The table below contains 9 crystals of the CsCl type that contain cobalt, together with their lattice parameter a and net spin moment per atom as calculated in GPAW with LDA.

```
crystal	a (Å)	net moment per atom (μB)
CoCu	2.762	0.700
FeCo	2.768	2.144
MnCo	2.778	1.943
ZnCo	2.797	0.282
CoRu	2.861	0.699
TiCo	2.904	0.000
CoMo	2.930	0.631
NbCo	3.001	0.000
CoSn	3.065	0.204
```

On the whole, a larger lattice parameter a goes together with a smaller net spin moment per atom in this table. One exception concerns CoSn and TiCo. The lattice parameter a is larger for CoSn (3.065 Å) than for TiCo (2.904 Å), while the net spin moment per atom of CoSn, at 0.204 μB, is larger than that of TiCo, at 0.000 μB. Of all crystals listed, CoSn has the largest lattice parameter a (3.065 Å), while CoCu has the smallest (2.762 Å). For CoCu and FeCo, the lattice parameter a is nearly equal (2.762 Å and 2.768 Å), while the net spin moment per atom differs markedly (0.700 μB and 2.144 μB).